### Fermi velocity and density of states near the Fermi level of crystals of three elements

The table lists the Fermi velocity and density of states near the Fermi level of 7 crystals of three elements, calculated with LAK in VASP. Before these calculations, each structure was relaxed with PBEsol. Unlike the other columns, the mean atomic mass comes from the formula alone.

| crystal | structure | mean atomic mass (u) | mean Fermi velocity (×10⁵ m/s) | DOS within 0.2 eV of the Fermi level (states/eV per atom) |
|---|---|---|---|---|
| NbMoN2 | P3m1 | 54.22 | 3.29 | 0.6 |
| TiNbGe2 | Cmmm | 71.51 | 4.81 | 0.4 |
| ZnSiSb2 | R3m | 84.25 | 4.63 | 0.2 |
| Zn2TeSe | P-6m2 | 84.33 | 5.16 | 0.2 |
| CuRuMo2 | P4mm | 89.13 | 2.87 | 0.9 |
| InBSb2 | P3m1 | 92.29 | 4.69 | 0.2 |
| ErZnPb | half-Heusler | 146.61 | 1.87 | 1.6 |

The Fermi velocity is highest for Zn2TeSe and lowest for ErZnPb, at 5.16 ×10⁵ m/s and 1.87 ×10⁵ m/s. The Fermi velocity mostly falls as the density of states near the Fermi level rises, being lower in crystals whose density of states near the Fermi level is higher. TiNbGe2 is an exception: its density of states near the Fermi level is higher than that of ZnSiSb2 (0.4 states/eV per atom against 0.2 states/eV per atom), yet its Fermi velocity is higher (4.81 ×10⁵ m/s against 4.63 ×10⁵ m/s).